Below are 7 crystals of space group Pmc2_1. Their lattice parameter a, lattice parameter b and band gap come from vdW-DF3-opt1 calculations carried out in Quantum ESPRESSO 7.5. The mean atomic mass is not a result of the calculations. It follows from the formula.

```
crystal,a (Å),mean atomic mass (u),b (Å),band gap (eV)
GaInSbAs,4.288,95,7.47,0.0
GaInAsP,4.076,73,7.07,0.3
GaInAsN,3.810,68,6.55,0.0
InAlN2,3.301,42,5.78,1.3
ZnGaNO,3.202,41,5.59,1.2
ZnAlNO,3.158,31,5.51,1.9
AlBN2,2.830,16,5.03,4.1
```

If the table is sorted by lattice parameter a, the lattice parameters b are sorted as well, in the same direction. GaInSbAs has the largest lattice parameter a in the table, 4.288 Å, and AlBN2 the smallest, 2.830 Å. Of the crystals listed, 3 contain arsenic. Their mean lattice parameter a is 4.058 Å, compared with 3.123 Å for the others.